The table below lists the calculated electron affinity, ionisation energy, band gap and surface energy of 14 films that contain nitrogen, obtained with LDA in VASP.

| crystal | crystal structure | film | electron affinity (eV) | ionisation energy (eV) | band gap (eV) | surface energy (J/m²) |
|---|---|---|---|---|---|---|
| ScAlN2(11-20) | P-6m2 | 3.5 Å | 2.766 | 3.95 | 1.2 | 1.660 |
| ScGaN2(11-20) | R-3m | 6.2 Å | 3.233 | 4.31 | 1.1 | 2.344 |
| In3As2N(11-20) | P3m1 | 8.0 Å | 4.682 | 5.19 | 0.5 | 0.420 |
| MgSnN2(11-20) | R3m | 8.4 Å | 5.067 | 5.23 | 0.2 | 1.614 |
| InN(10-10) | wurtzite | 9.1 Å | 5.080 | 5.39 | 0.3 | 1.504 |
| GaInAsN(11-20) | R3m | 3.7 Å | 3.884 | 5.62 | 1.7 | 0.672 |
| Ga3As2N(11-20) | P3m1 | 3.7 Å | 3.689 | 5.74 | 2.1 | 0.350 |
| LiSi2N3(110) | Cmc2_1 | 13.7 Å | 2.225 | 5.84 | 3.6 | 1.992 |
| AlN(110) | zinc blende | 18.5 Å | 3.116 | 5.90 | 2.8 | 2.634 |
| Zr2SN2(11-20) | P6_3/mmc | 7.1 Å | 4.316 | 5.92 | 1.6 | 1.783 |
| Ga3AlN4(010) | Cm | 7.9 Å | 3.966 | 5.99 | 2.0 | 2.242 |
| Si2GeN4(010) | P2_1/m | 7.4 Å | 5.034 | 6.05 | 1.0 | 2.861 |
| B3PN2(100) | Imm2 | 5.5 Å | 4.547 | 6.06 | 1.5 | 1.464 |
| Ge2SiN4(010) | P2_1/m | 6.0 Å | 5.080 | 6.47 | 1.4 | 2.510 |

The band gap ranges from 0.2 eV for MgSnN2(11-20) up to 3.6 eV for LiSi2N3(110). As a rule, though not without exceptions, a larger band gap goes with a smaller electron affinity in this table. Compare Ga3AlN4(010) with ScAlN2(11-20). With 2.0 eV against 1.2 eV, Ga3AlN4(010) has the larger band gap, and still its electron affinity is larger: 3.966 eV against 2.766 eV. Among the crystals, 3 contain indium. Their mean band gap is 0.8 eV, while that of the others is 1.7 eV.